Given below are minimum direct gaps of 10 crystals of space group Cc, as calculated with PBE0@PBE using GPAW. A separate PBE relaxation preceded these calculations. Mean atomic masses are taken from the formulas, not from the calculations.

\begin{tabular}{lrr}
\hline
crystal & minimum direct gap (eV) & mean atomic mass (u) \\
\hline
InHgAsS3 & 2.18 & 81.1 \\
HfSi2N4 & 4.00 & 41.5 \\
SnO2 & 4.58 & 50.2 \\
SiCO4 & 9.28 & 17.3 \\
SiGeN2O & 5.96 & 28.9 \\
Na3WN3 & 3.51 & 42.1 \\
Al2Se3 & 3.65 & 58.2 \\
InP3O9 & 7.07 & 27.1 \\
Ga2PbO4 & 5.64 & 58.7 \\
Ga2S3 & 3.46 & 47.1 \\
\hline
\end{tabular}

The minimum direct gap ranges from 2.18 eV for InHgAsS3 to 9.28 eV for SiCO4. Where the minimum direct gap is larger, the mean atomic mass is usually lower. Against this trend, the mean atomic mass of Ga2PbO4 (58.7 u) is higher than that of Na3WN3 (42.1 u), even though the minimum direct gap of Ga2PbO4 (5.64 eV) is larger than that of Na3WN3 (3.51 eV). Averaged over the 5 crystals that contain oxygen, the minimum direct gap is 6.51 eV. Over the remaining crystals it is 3.36 eV.